SIESTA was used with WC to calculate the ionisation energy, mean nearest-neighbour distance and band gap of 12 films with (10-10) faces. The table gives the results.

| crystal | crystal structure | film | ionisation energy (eV) | mean nearest-neighbour distance (Å) | band gap (eV) |
|---|---|---|---|---|---|
| Zn3CdO4(10-10) | – | 11 Å, Cd at the surface | 5.30 | 1.98 | 0.631 |
| CdS(10-10) | P6_3mc | 3.6 Å | 5.84 | 2.46 | 2.110 |
| MgZn3O4(10-10) | – | 11 Å, Mg at the surface | 5.17 | 1.94 | 1.389 |
| HgS(10-10) | wurtzite | 7.2 Å | 5.53 | 2.49 | 1.000 |
| Cd3Se2S(10-10) | – | 11 Å, S at the surface | 5.92 | 2.54 | 1.385 |
| CdSn2Te3(10-10) | P-3m1 | 3.9 Å | 4.48 | 2.86 | 0.323 |
| CdSe(10-10) | – | 11 Å, Se at the surface | 5.75 | 2.60 | 1.245 |
| Na2LiF3(10-10) | P-3m1 | 5.5 Å | 7.17 | 2.04 | 5.890 |
| ZnSnF6(10-10) | R-3 | 7.6 Å | 7.97 | 1.96 | 1.731 |
| ZnS(10-10) | wurtzite | 9.8 Å | 5.98 | 2.29 | 2.553 |
| Cd3TeSe2(10-10) | – | 11 Å, Te at the surface | 5.01 | 2.65 | 0.798 |
| ZnO(10-10) | – | 11 Å, Zn at the surface | 5.99 | 1.93 | 1.104 |

The band gap ranges from 0.323 eV for CdSn2Te3(10-10) to 5.890 eV for Na2LiF3(10-10). Crystals with a larger band gap mostly have a higher ionisation energy as well. CdS(10-10) is an exception. Its band gap is larger than that of ZnO(10-10), 2.110 eV against 1.104 eV. Yet its ionisation energy is lower, 5.84 eV against 5.99 eV.